For 16 crystals of space group Pm that contain tellurium, the table gives the lattice parameter b and mean nearest-neighbour distance calculated with PBE in GPAW.

| crystal | b (Å) | mean nearest-neighbour distance (Å) |
|---|---|---|
| Zn8TeSe2S5 | 3.9661 | 2.39 |
| Zn8Te3Se2S3 | 4.0995 | 2.45 |
| Zn3HgTeSe2S | 4.1496 | 2.50 |
| GaAuTeS | 3.8453 | 2.50 |
| Ga4Te2SeS | 4.0223 | 2.50 |
| Zn3PbTeSe2S | 4.0634 | 2.52 |
| Ge2TeS | 4.0066 | 2.56 |
| Pd2Te2SeS | 3.9103 | 2.57 |
| Cd5HgTe2SeS3 | 4.3899 | 2.62 |
| Cd5HgTe3S3 | 4.4408 | 2.64 |
| Zn2Hg2Te3Se | 4.4490 | 2.66 |
| Mn2Cd4Te3Se3 | 4.4709 | 2.67 |
| Cd3HgTe4 | 4.6737 | 2.86 |
| GaGeSnSb3Te8 | 4.2197 | 2.93 |
| ScGeSnSb3Te8 | 4.2825 | 2.95 |
| GeSnBiSb3Te8 | 4.3699 | 2.99 |

Mean nearest-neighbour distance ranges from 2.39 Å for Zn8TeSe2S5 to 2.99 Å for GeSnBiSb3Te8. In most cases, the crystals whose mean nearest-neighbour distance is larger also have a larger lattice parameter b. Not every pair follows this. For Pd2Te2SeS, the mean nearest-neighbour distance is larger than for Zn8Te3Se2S3 (2.57 Å against 2.45 Å), but the lattice parameter b is smaller (3.9103 Å against 4.0995 Å).